This table covers 8 crystals that contain fluorine. Their refractive index at 589 nm, band gap, density and median optical transition energy were calculated with r2SCAN using VASP.

| crystal | refractive index at 589 nm | band gap (eV) | density (g/cm³) | median optical transition energy (eV) |
|---|---|---|---|---|
| NaCdF3 (cubic perovskite) | 1.422 | 3.2 | 3.831 | 12.14 |
| KCdF3 (cubic perovskite) | 1.471 | 3.8 | 4.068 | 14.20 |
| CaF2 (fluorite) | 1.478 | 8.0 | 3.201 | 13.17 |
| RbCdF3 (cubic perovskite) | 1.511 | 3.9 | 4.875 | 14.82 |
| CsCdF3 (cubic perovskite) | 1.592 | 4.1 | 5.555 | 13.73 |
| TlSbF8 (Amm2) | 1.689 | 1.9 | 5.778 | 10.55 |
| NbTlF8 (Amm2) | 1.775 | 2.2 | 5.546 | 8.98 |
| VTlF8 (Amm2) | 1.954 | 2.1 | 5.073 | 6.26 |

The band gap and the median optical transition energy mostly rise together in this table. Against the trend, CaF2 combines a larger band gap than KCdF3 (8.0 eV versus 3.8 eV) with a lower median optical transition energy (13.17 eV versus 14.20 eV).